# Computed volume per atom and Debye temperature across crystals that contain palladium

For 14 crystals that contain palladium, the volume per atom and Debye temperature were calculated with MEAM using LAMMPS, and the results are collected in the following table. The mean atomic mass follows from the chemical formula alone and is not a result of the calculations.

```
crystal             volume per atom (Å³)  mean atomic mass (u)  elastic Debye temperature (K)
Ni7Pd (P2/m)                        11.5                  64.7                          442.1
Ni6Pd (Immm)                        11.6                  65.5                          431.6
Ni4Pd (R-3m)                        11.9                  68.2                          419.2
Ni4Pd (C2/m)                        11.8                  68.2                          414.4
Ni3Pd (Cu3Au type)                  12.1                  70.6                          413.0
Ni3Pd (P6_3/mmc)                    12.1                  70.6                          410.8
Ni3Pd (C2/m)                        12.1                  70.6                          402.0
Ni2Pd (CdI2 type)                   12.5                  74.6                          387.9
Ni3Pd2 (C2/m)                       12.7                  77.8                          361.1
NiPd (WC type)                      13.2                  82.6                          358.0
NiPd (P4/nmm)                       13.0                  82.6                          354.5
NiPd3 (Cu3Au type)                  14.0                  94.5                          311.9
FePd3 (I4/mmm)                      14.2                  93.8                          282.1
Cu2Pd5 (C2/m)                       13.7                  94.2                          275.8
```

A tendency can be seen for the Debye temperature to be lower in crystals whose mean atomic mass is higher. An exception to the tendency is found in NiPd3 and FePd3, where the mean atomic mass is higher for NiPd3 (94.5 u versus 93.8 u) while the Debye temperature of NiPd3 is higher (311.9 K versus 282.1 K). At one end of the range lies Ni7Pd, with a Debye temperature of 442.1 K. At the other lies Cu2Pd5, with 275.8 K.